# Table of shear modulus and density for crystals of three elements

The table lists the shear modulus and density of 12 crystals of three elements, calculated with PET-OMAD-S in UPET 0.3.1.

| crystal | structure | shear modulus (GPa) | density (g/cm³) |
|---|---|---|---|
| Mg2TeSe | P-4m2 | 11 | 3.58 |
| LiAgCl2 | P4/mmm | 12 | 4.05 |
| Cs4IBr3 | Im-3m | 8 | 4.64 |
| Cu2SiO3 | Cmc2_1 | 19 | 4.76 |
| YCuO2 | R-3m | 54 | 5.09 |
| Zn2TeS | P-4m2 | 29 | 5.16 |
| Ti5NbN6 | C2/m | 153 | 6.07 |
| Ti2CuAg | P4/mmm | 36 | 7.42 |
| HfV2B6 | R-3m | 222 | 7.56 |
| GePb4C3 | Amm2 | 30 | 9.09 |
| V2WGe6 | C222 | 108 | 9.22 |
| Hf2TiC3 | I4/mmm | 165 | 10.56 |

The density is highest for Hf2TiC3, at 10.56 g/cm³, and lowest for Mg2TeSe, at 3.58 g/cm³. There is a tendency for the shear modulus to be higher when the density is higher. The tendency does not hold for GePb4C3 and Ti5NbN6. Although GePb4C3 has a higher density (9.09 g/cm³ against 6.07 g/cm³), its shear modulus of 30 GPa is lower than the 153 GPa of Ti5NbN6. The density hardly separates Ti2CuAg (7.42 g/cm³) from HfV2B6 (7.56 g/cm³). Their shear moduli, 36 GPa and 222 GPa, are clearly apart.